# Results for crystals of space group Cm: effective electron mass and mean nearest-neighbour distance

For 11 crystals of space group Cm, the effective electron mass and mean nearest-neighbour distance were calculated with r2SCAN using VASP. The results are given in the table below.

```
crystal       electron mass (mₑ)  mean nearest-neighbour distance (Å)
Mg4ZnCdTe6                  0.20                               2.7521
Cd4Te3S                     0.11                               2.6983
Zn4Te3S                     0.17                               2.4956
Al5Ga3Sb2As6                0.11                               2.4815
Mg3CdS4                     0.26                               2.4575
GaAl3As4                    0.17                               2.4540
Ga4As3F3                    0.11                               2.1206
MgHg7O8                     0.43                               2.0593
Ta3NbN4O4                   1.44                               1.9441
LuNb2AlO8                   1.25                               1.9118
ScInC3N6                    1.20                               1.3920
```

The mean nearest-neighbour distance ranged from 1.3920 Å for ScInC3N6 to 2.7521 Å for Mg4ZnCdTe6. The mean nearest-neighbour distance tended to be smaller where the effective electron mass was larger, with some exceptions. The trend was broken by Mg4ZnCdTe6 and Ga4As3F3: although the effective electron mass was larger for Mg4ZnCdTe6 (0.20 mₑ) than for Ga4As3F3 (0.11 mₑ), the mean nearest-neighbour distance of Mg4ZnCdTe6 was larger, at 2.7521 Å against 2.1206 Å.